## The volume per atom and density of crystals that contain cobalt

Calculations with PBEsol in VASP give the volume per atom and density of the 13 crystals that contain cobalt listed in the table below. The mean atomic mass in the table is not a result of the calculations. It follows directly from the formula.

\begin{tabular}{lrrrr}
\hline
crystal & structure & volume per atom (Å³) & mean atomic mass (u) & density (g/cm³) \\
\hline
NaCoO2 & P6\_3/mmc & 9.32 & 28 & 5.1 \\
KCoF3 & P4/mmm & 13.02 & 31 & 4.0 \\
Co5O8 & F-43m & 9.58 & 33 & 5.6 \\
Co3Cu3O8 & R-3m & 9.54 & 35 & 6.2 \\
MnAl2Co & P4/mmm & 11.77 & 42 & 5.9 \\
LiCo2AuO4 & C2/m & 10.25 & 48 & 7.8 \\
AlCoGe & half-Heusler & 14.31 & 53 & 6.1 \\
CoPdSi2 & Pmn2\_1 & 12.96 & 55 & 7.1 \\
Co2PtRuSi4 & Pm & 12.66 & 66 & 8.6 \\
Ti2TaNbCo12 & I4/mmm & 11.22 & 67 & 10.0 \\
CoNiSe3 & R-3 & 16.36 & 71 & 7.2 \\
ZrHfCo4SiGe3 & Amm2 & 13.82 & 75 & 9.0 \\
Co3W2Mo3 & C2 & 13.52 & 104 & 12.8 \\
\hline
\end{tabular}

Crystals with a higher mean atomic mass tend to have a larger volume per atom as well, though the rule is not without exceptions. Compare LiCo2AuO4 with KCoF3. The mean atomic mass is 48 u for LiCo2AuO4 and 31 u for KCoF3, so that of LiCo2AuO4 is higher. Even so, the volume per atom of LiCo2AuO4, 10.25 Å³, is smaller than that of KCoF3, 13.02 Å³. Another departure concerns Ti2TaNbCo12 and AlCoGe. Although Ti2TaNbCo12 has the higher mean atomic mass of the two, 67 u as opposed to 53 u, it shows the smaller volume per atom: 11.22 Å³ against 14.31 Å³ for AlCoGe. The volume per atom spans a range from 9.32 Å³ for NaCoO2 up to 16.36 Å³ for CoNiSe3.